Table of formation energy, Debye temperature and Poisson's ratio for crystals of three elements

Formation energy, Debye temperature and Poisson's ratio were calculated for 10 crystals of three elements with PBEsol in the unnamed code and are collected below.

| crystal | formation energy (eV/atom) | elastic Debye temperature (K) | Poisson's ratio |
|---|---|---|---|
| Nb4CN3 (P4/mmm) | -1.039 | 679.22 | 0.2818 |
| TaAlO4 (C2/m) | -2.996 | 524.85 | 0.3139 |
| TaNbN2 (Pmm2) | -1.336 | 680.40 | 0.2181 |
| Hf2PC (P-3m1) | -0.972 | 363.89 | 0.3100 |
| Ti2SiN (P6_3/mmc) | -1.374 | 735.31 | 0.2384 |
| Ga2CoNi (P4mm) | -0.366 | 368.17 | 0.3627 |
| GaInS3 (C2/m) | -0.534 | 258.05 | 0.3565 |
| Zr6TeSe5 (P-62m) | -1.315 | 389.58 | 0.2472 |
| AlGa2N3 (Cmc2_1) | -0.880 | 684.14 | 0.2593 |
| Zn2CdO3 (P6_3mc) | -1.278 | 307.94 | 0.3940 |

Ti2SiN has the highest Debye temperature in the table, 735.31 K. GaInS3 has the lowest, 258.05 K. Crystals with a higher Debye temperature mostly have a lower Poisson's ratio. Counterexample: Debye temperature of Nb4CN3 is higher than that of Zr6TeSe5 (679.22 K, 389.58 K), yet the Poisson's ratio of Nb4CN3 is higher (0.2818, 0.2472). Averaged over the 4 crystals that contain nitrogen, the Debye temperature is 694.77 K. Over the rest it is 368.75 K.